The following data cover 8 point defects in crystals that contain oxygen. Their defect formation energy and gap between filled and empty levels were calculated with r2SCAN, using the unnamed plane-wave code.

<table>
<tr><th>crystal</th><th>crystal structure</th><th>defect</th><th>defect formation energy (eV)</th><th>gap between filled and empty levels (eV)</th></tr>
<tr><td>Al2O3</td><td>C2/m</td><td>H interstitial, cell of 61 atoms</td><td>3.440</td><td>0.0</td></tr>
<tr><td>Ba2LaTaO6</td><td>R-3</td><td>Li interstitial, cell of 31 atoms</td><td>1.922</td><td>0.0</td></tr>
<tr><td>In2Ge2O7</td><td>Fd-3m</td><td>Cu interstitial, cell of 45 atoms</td><td>4.475</td><td>0.0</td></tr>
<tr><td>Ti2AlCuO6</td><td>R3</td><td>O vacancy (site 1 of 2), cell of 39 atoms</td><td>5.346</td><td>1.0</td></tr>
<tr><td>LaBi2ClO4</td><td>P4/mmm</td><td>La-on-Bi antisite, cell of 32 atoms</td><td>-6.102</td><td>2.2</td></tr>
<tr><td>MgZnO2</td><td>P3m1</td><td>O vacancy (next to 4 Zn), cell of 31 atoms</td><td>4.249</td><td>2.5</td></tr>
<tr><td>Ga4CdO7</td><td>C2/c</td><td>O interstitial, cell of 25 atoms</td><td>1.714</td><td>2.7</td></tr>
<tr><td>SiGeO4</td><td>Cmmm</td><td>O vacancy (next to 2 Ge and 1 Si), cell of 47 atoms</td><td>4.966</td><td>3.6</td></tr>
</table>

Judged from this table, defect formation energy and gap between filled and empty levels are not related in any obvious manner. Of the crystals listed, the O vacancy in Ti2AlCuO6 has the highest defect formation energy (5.346 eV) and the La-on-Bi antisite in LaBi2ClO4 the lowest defect formation energy (-6.102 eV). All defects are taken to be neutral, with energies referred to exchange of atoms with the pure elements.